## Calculated maximum gap near the Fermi level, outward shift of the neighbours and maximum shift of a host atom for point defects in crystals that contain aluminium

Values of maximum gap near the Fermi level, outward shift of the neighbours and maximum shift of a host atom for 13 point defects in crystals that contain aluminium are given below. They were computed with the unnamed code using r2SCAN+D3(BJ)-ATM.

| crystal | crystal structure | defect | max. gap near the Fermi level (eV) | mean outward shift of neighbours (Å) | max. shift of a host atom (Å) |
|---|---|---|---|---|---|
| ScAl3O6 | R3 | Sc-on-Al antisite (site 1 of 3), cell of 40 atoms | 5.500 | 0.122 | 0.15 |
| Al3GaO6 | Cm | O vacancy (site 2 of 6), cell of 39 atoms | 3.606 | -0.063 | 0.15 |
| AlN | wurtzite | Al vacancy, cell of 35 atoms | 3.384 | 0.177 | 0.19 |
| ScAl3N4 | Pm-3m | N vacancy (next to 6 Al), cell of 31 atoms | 2.589 | 0.065 | 0.07 |
| ScZnAlO4 | R3m | O vacancy (next to 1 Al and 3 Sc), −3% biaxial strain in the (0001) plane, cell of 27 atoms | 2.204 | -0.012 | 0.05 |
| AlIn3P4 | P-43m | Al-on-In antisite, cell of 32 atoms | 1.786 | -0.145 | 0.14 |
| Al2In2AsP3 | Amm2 | In-on-Al antisite (next to 4 P), cell of 32 atoms | 1.709 | 0.142 | 0.15 |
| AlGaB4N6 | Cm | N vacancy (site 4 of 6), cell of 35 atoms | 1.523 | 0.177 | 0.56 |
| AlGaInAs3 | Cm | In-on-Al antisite (site 2 of 2), cell of 36 atoms | 1.050 | 0.137 | 0.15 |
| AlGaInSb3 | Imm2 | In-on-Ga antisite, cell of 30 atoms | 0.773 | 0.137 | 0.15 |
| Al2InP3 | P3m1 | P-on-In antisite, −2.4% biaxial strain in the (0001) plane, cell of 24 atoms | 0.743 | -0.052 | 0.15 |
| Al3Ga2InN6 | Pm | Al vacancy (site 2 of 3), cell of 23 atoms | 0.658 | 0.248 | 0.29 |
| ScAlN2 | C2/m | N vacancy (next to 2 Al and 4 Sc), cell of 23 atoms | 0.610 | 0.035 | 0.12 |

Maximum shift of a host atom ranges from 0.05 Å for the O vacancy in ScZnAlO4 to 0.56 Å for the N vacancy in AlGaB4N6. Crystals with a larger maximum shift of a host atom tend to have a larger outward shift of the neighbours.

The O vacancy in Al3GaO6 and the N vacancy in ScAl3N4 do not follow this tendency. The maximum shift of a host atom of the O vacancy in Al3GaO6 is larger (0.15 Å vs. 0.07 Å), yet its outward shift of the neighbours is smaller than that of the N vacancy in ScAl3N4 (-0.063 Å vs. 0.065 Å). Mean maximum shift of a host atom: 0.26 Å for the 5 crystals that contain gallium, 0.13 Å for the rest.